This table collects calculated effective electron mass, lattice parameter a and effective hole mass for 7 crystals of space group I4/mcm that contain selenium, obtained with r2SCAN in VASP 6.6.1.

```
crystal  electron mass (mₑ)  a (Å)  hole mass (mₑ)
ScTlSe2                 0.4  8.142           0.682
YTlSe2                  0.4  8.039           0.512
AlGaSe2                 0.3  7.846           0.402
CdPbSe2                 0.2  7.571           0.294
HgPbSe2                 0.2  7.560           0.396
MgPbSe2                 0.2  7.552           0.291
LiInSe2                 0.2  7.532           0.608
```

As a tendency, the effective electron mass grows with the lattice parameter a across these crystals. The lattice parameter a ranges from 7.532 Å for LiInSe2 to 8.142 Å for ScTlSe2.